# Calculated volume per atom and formation energy for crystals that contain lanthanum

We look at 11 crystals that contain lanthanum. Their volume per atom and formation energy were calculated with PBE. The code was SIESTA.

| crystal | structure | volume per atom (Å³) | formation energy (eV/atom) |
|---|---|---|---|
| BaLaCd10 | Pmmm | 25.3 | −0.20 |
| LaAl2Ge2 | P-3m1 | 23.0 | −0.47 |
| La2AlAgAu4 | R-3m | 22.3 | −0.59 |
| LiLaCdP2 | Pmmm | 20.3 | −0.78 |
| LaPt2SiGe | Pmm2 | 19.4 | −1.01 |
| LaBiO3 | R3c | 17.7 | −2.32 |
| LaC2 | I4/mmm | 17.1 | −0.20 |
| LaNi2Si2 | I4/mmm | 16.5 | −0.78 |
| Ba2LaInCu2O7 | Pmm2 | 15.4 | −2.01 |
| LaYO3 | P2_1/m | 15.3 | −3.54 |
| LaLu5Sc2O12 | Cm | 13.7 | −3.61 |

Consider the 4 crystals that contain oxygen. On average their formation energy is −2.87 eV/atom. The remaining crystals average −0.58 eV/atom. Formation energy and volume per atom tend to go together. Where the formation energy is higher, the volume per atom is usually larger too. The tendency does not hold for LaC2 and LiLaCdP2. The formation energy is −0.20 eV/atom for LaC2 and −0.78 eV/atom for LiLaCdP2. The volume per atom is 17.1 Å³ for LaC2 and 20.3 Å³ for LiLaCdP2, so smaller for LaC2.